Films with (10-10) faces that contain arsenic: calculated band gap and mean nearest-neighbour distance

Calculations with r2SCAN+rVV10 in the unnamed plane-wave code give the band gap and mean nearest-neighbour distance listed below for 6 films with (10-10) faces that contain arsenic.

| crystal | crystal structure | film | band gap (eV) | mean nearest-neighbour distance (Å) |
|---|---|---|---|---|
| Al4As3P(10-10) | – | 14 Å, P at the surface | 1.9 | 2.391 |
| AlAs(10-10) | – | 14 Å, As at the surface | 1.8 | 2.424 |
| Al4As3N(10-10) | – | 14 Å, N at the surface | 1.4 | 2.249 |
| In6SbAs2P3(10-10) | P31m | 6.4 Å | 1.2 | 2.565 |
| Al4SbAs3(10-10) | – | 14 Å, Sb at the surface | 0.9 | 2.464 |
| Ca3Ag3SbAs2(10-10) | P-62m | 6.2 Å | 0.0 | 2.746 |

- The largest mean nearest-neighbour distance in the table belongs to Ca3Ag3SbAs2(10-10), at 2.746 Å, and the smallest to Al4As3N(10-10), at 2.249 Å.
- Crystals with a larger band gap tend to have a smaller mean nearest-neighbour distance.
- An exception is found in Al4As3P(10-10) and Al4As3N(10-10): although the band gap of Al4As3P(10-10) is larger (1.9 eV against 1.4 eV), its mean nearest-neighbour distance is larger than that of Al4As3N(10-10) (2.391 Å against 2.249 Å).